### Comparing defect formation energy and outward shift of the neighbours across point defects in crystals that contain scandium

All of the numbers in the following table come from calculations with SevenNet-0, run in SevenNet. They give the defect formation energy and outward shift of the neighbours of 13 point defects in crystals that contain scandium.

```
crystal    crystal structure                                                                                       defect  defect formation energy (eV)  mean outward shift of neighbours (Å)
LaScO3                  Pnma                                                                 La vacancy, cell of 39 atoms                          12.0                                  0.27
SrSc2O4                 Cmcm                                                                 Sc vacancy, cell of 41 atoms                          11.9                                  0.18
Sc4GaInN6               C2/m                                                   Sc vacancy (site 1 of 2), cell of 23 atoms                           7.4                                  0.15
ScAlCdO4                 R3m                                                          Cd-on-Sc antisite, cell of 28 atoms                           7.2                                  0.14
Sc4InN5                 R-3m                                                   Sc vacancy (site 1 of 2), cell of 29 atoms                           7.2                                  0.17
ScZnAlO4                 R3m  O vacancy (next to 1 Al and 3 Sc), −3% biaxial strain in the (0001) plane, cell of 27 atoms                           6.9                                  0.12
Y2Sc3AlN6               P3m1                                                    Y vacancy (site 2 of 2), cell of 35 atoms                           6.4                                  0.14
YScAl4N6                  Cm                                                    N vacancy (site 2 of 4), cell of 35 atoms                           5.1                                  0.04
Sc5N4                   R-3m                                                    N vacancy (site 1 of 2), cell of 35 atoms                           4.2                                  0.07
SrScIr4                F-43m                                                          Ir-on-Sc antisite, cell of 24 atoms                           3.5                                 -0.02
ScIr2            cubic Laves                                                          Ir-on-Sc antisite, cell of 24 atoms                           1.0                                 -0.08
YSc3O6                    R3                                             Y-on-Sc antisite (site 3 of 3), cell of 40 atoms                           0.5                                  0.09
ScZrHg6                P-6m2                                            Zr-on-Hg antisite (site 1 of 2), cell of 24 atoms                          -0.1                                 -0.02
```

If we sort the table by outward shift of the neighbours, the La vacancy in LaScO3 comes out on top with 0.27 Å, and the Ir-on-Sc antisite in ScIr2 sits at the bottom with -0.08 Å. As a rule of thumb for this table, a larger outward shift of the neighbours mostly comes with a higher defect formation energy, even if not every pair of crystals follows it. An exception can be found in the Y-on-Sc antisite in YSc3O6 and the N vacancy in YScAl4N6. With 0.09 Å, the Y-on-Sc antisite in YSc3O6 has a larger outward shift of the neighbours than the N vacancy in YScAl4N6 with 0.04 Å, yet its defect formation energy (0.5 eV) is lower than the defect formation energy of the N vacancy in YScAl4N6 (5.1 eV).

We treat every defect as neutral, and the energies assume that atoms are exchanged with the pure elements.